### The surface energy, work function and density of states near the Fermi level of films with (10-10) faces

Using GPAW at the PBEsol level, the surface energy, work function and density of states near the Fermi level were worked out for 8 films with (10-10) faces, as the table shows.

```
crystal          crystal structure    film  surface energy (J/m²)  work function (eV)  DOS within 0.2 eV of the Fermi level (states/eV per atom)
BaTl2(10-10)              P6_3/mmc   4.5 Å                    0.7                 3.2                                                        1.3
TaVC2(10-10)                  R-3m   4.4 Å                    3.9                 4.1                                                        0.7
Al2Cu(10-10)             CdI2 type   7.4 Å                    1.2                 4.1                                                        0.3
Cu5W(10-10)                 P6_322   3.9 Å                    2.1                 4.2                                                        0.5
PdBi(10-10)              NiAs type  11.1 Å                    0.8                 4.3                                                        0.6
Al3NiCu2(10-10)              P-3m1  14.3 Å                    1.5                 4.6                                                        0.3
Si2GeC(10-10)               P6_3mc  14.7 Å                    0.3                 4.9                                                        0.2
PtRh(10-10)                   R-3m   5.5 Å                    2.4                 5.3                                                        1.8
```

The work function ranged from 3.2 eV for BaTl2(10-10) to 5.3 eV for PtRh(10-10). Across these crystals, the density of states near the Fermi level and the work function appeared to vary independently.